## Minimum direct gap, density, effective electron mass and formation energy of crystals of three elements

Calculations with r2SCAN in the unnamed plane-wave code give the minimum direct gap, density, effective electron mass and formation energy of the 15 crystals of three elements shown in the table.

| crystal | minimum direct gap (eV) | density (g/cm³) | electron mass (mₑ) | formation energy (eV/atom) |
|---|---|---|---|---|
| BiFeO3 (R3c) | 1.962 | 8.342 | 3.770 | -1.4776 |
| Ba2Cu2O3 (C2/m) | 2.369 | 5.054 | 0.927 | -1.8356 |
| W3MoS12 (P4) | 1.099 | 4.255 | 0.794 | -0.4429 |
| LaSO (Cmce) | 2.360 | 5.291 | 0.671 | -2.9156 |
| Sc3In2N5 (R-3m) | 2.224 | 6.077 | 0.644 | -1.2604 |
| Ca3SiTe (P-6m2) | 0.673 | 3.027 | 0.346 | -0.9074 |
| Al3AsP2 (P-4m2) | 1.817 | 2.830 | 0.307 | -0.7046 |
| HfSn3O8 (P-42m) | 2.480 | 8.098 | 0.259 | -2.2096 |
| Al4SbAs3 (Cm) | 1.540 | 3.861 | 0.233 | -0.5087 |
| BeCd4Se5 (I-4) | 1.487 | 5.456 | 0.126 | -0.7801 |
| GaIn4N5 (R-3m) | 0.732 | 8.313 | 0.100 | 0.0640 |
| Ga3In2N5 (R3m) | 0.529 | 6.489 | 0.087 | -0.3422 |
| Ga7InAs8 (Pm) | 0.735 | 5.329 | 0.052 | -0.4335 |
| GaIn3N4 (Cm) | 0.328 | 6.743 | 0.046 | -0.1894 |
| AlIn4Sb5 (Cm) | 0.388 | 5.357 | 0.026 | -0.2425 |

The formation energy ranges from -2.9156 eV/atom for LaSO to 0.0640 eV/atom for GaIn4N5. A larger minimum direct gap tends to go with a lower formation energy.

The tendency does not hold for W3MoS12 and Ca3SiTe: the minimum direct gap of W3MoS12 is larger (1.099 eV against 0.673 eV), while its formation energy is higher (-0.4429 eV/atom against -0.9074 eV/atom). The 4 crystals that contain oxygen have a mean formation energy of -2.1096 eV/atom, the others one of -0.5225 eV/atom.